## Formation energy and volume per atom of crystals of space group Amm2: calculated values

I calculated the formation energy and volume per atom of 8 crystals of space group Amm2 with MACE-MPA-0, using MACE, and the values are collected below.

```
crystal       formation energy (eV/atom)  volume per atom (Å³)
Sr2Zr2TeSe5                       -1.417                  30.5
WMo                               -0.001                  15.9
MnFeNi3PdPt2                      -0.204                  13.3
TaNb4N5                           -1.088                  10.9
Ga3InBiAs3                        -0.201                  27.5
Pd3PtRu2Si3                       -0.551                  14.2
BaSrPt2Sb6                        -0.543                  28.3
BaCu2PbO4                         -1.315                  16.2
```

Sr2Zr2TeSe5 has the largest volume per atom in the table (30.5 Å³), and TaNb4N5 has the smallest volume per atom (10.9 Å³). The formation energy and the volume per atom do not appear to be related in any clear way here. Pd3PtRu2Si3 and BaSrPt2Sb6 are almost equal in formation energy, at -0.551 eV/atom and -0.543 eV/atom. Their volumes per atom, 14.2 Å³ and 28.3 Å³, are clearly apart.

Whether every crystal here can be made is not something these calculations show. Some of them exist only on paper.